Tungsten-doped crystals: distance to the site's neighbours and change in volume per atom

The table below lists the distance to the site's neighbours and change in volume per atom of 14 tungsten-doped crystals, calculated with r2SCAN in VASP.

| crystal | crystal structure | defect | mean distance to neighbours (Å) | change in volume (%) |
|---|---|---|---|---|
| BaSi2 | CdI2 type | W-doped, cell of 27 atoms | 2.6906 | -2.507 |
| HfTi2N3 | P-3m1 | W-doped, cell of 24 atoms | 2.2214 | -1.281 |
| HfH2 | I4/mmm | W-doped, cell of 48 atoms | 1.9385 | -1.091 |
| TaCuS3 | Pnma | W-doped, cell of 40 atoms | 2.5280 | -0.829 |
| Nb2InC | P6_3/mmc | W-doped, cell of 32 atoms | 2.1370 | -0.653 |
| TiB | Pnma | W-doped, cell of 32 atoms | 2.3700 | -0.591 |
| Ti5Si3 | P6_3/mcm | W-doped, cell of 32 atoms | 2.5972 | -0.347 |
| Fe | bcc | W-doped, cell of 32 atoms | 2.5166 | 0.045 |
| Ti2NbMoN4 | P-3m1 | W-doped, cell of 32 atoms | 2.1757 | 0.066 |
| TiPt3 | Cu3Au type | W-doped, cell of 32 atoms | 2.7689 | 0.287 |
| VIr3 | Cu3Au type | W-doped, cell of 32 atoms | 2.7156 | 0.649 |
| V2CN | P4/mmm | W-doped, cell of 32 atoms | 2.1041 | 1.367 |
| TaCo2 | cubic Laves | W-doped, cell of 24 atoms | 2.4587 | 2.318 |
| CrB | Cmcm | W-doped, cell of 24 atoms | 2.2511 | 2.542 |

The largest distance to the site's neighbours in the table belongs to W-doped TiPt3, at 2.7689 Å, while the smallest is that of W-doped HfH2, at 1.9385 Å. No clear connection between the change in volume per atom and the distance to the site's neighbours can be discerned in these data. Among the 3 crystals that contain nitrogen, the distance to the site's neighbours averages 2.1671 Å, whereas the remaining crystals average 2.4520 Å.